The following table contains the density, mean nearest-neighbour distance and formation energy of 12 crystals of space group Imm2. These values were obtained by calculation with PBE, run in CP2K.

| crystal | density (g/cm³) | mean nearest-neighbour distance (Å) | formation energy (eV/atom) |
|---|---|---|---|
| Si2GeSnO8 | 5.35 | 1.820 | -1.903 |
| HfNbVN3 | 9.57 | 2.131 | -1.347 |
| Ta2CN | 14.46 | 2.227 | -0.824 |
| Ti2Mo2CN | 6.82 | 2.038 | -0.641 |
| Cd4Hg4TeSe4S3 | 6.23 | 2.639 | -0.418 |
| Cu2GeSe3 | 5.30 | 2.434 | -0.262 |
| Cd6SiGeO2 | 6.71 | 2.469 | -0.139 |
| Si3Ge7 | 4.32 | 2.426 | 0.013 |
| Ge7Sn3 | 5.19 | 2.565 | 0.049 |
| Si2GeSn3 | 4.65 | 2.610 | 0.153 |
| MoSi2C3 | 4.60 | 1.912 | 0.243 |
| NbSi4SnC4 | 4.57 | 2.028 | 0.311 |

The table showed a tendency for the formation energy to be lower in crystals where the density was higher. One exception was Ti2Mo2CN, whose density of 6.82 g/cm³ was higher than the 5.35 g/cm³ of Si2GeSnO8, while its formation energy, -0.641 eV/atom, was higher than that of Si2GeSnO8, -1.903 eV/atom. Of the crystals in the table, NbSi4SnC4 had the highest formation energy, at 0.311 eV/atom, and Si2GeSnO8 the lowest, at -1.903 eV/atom.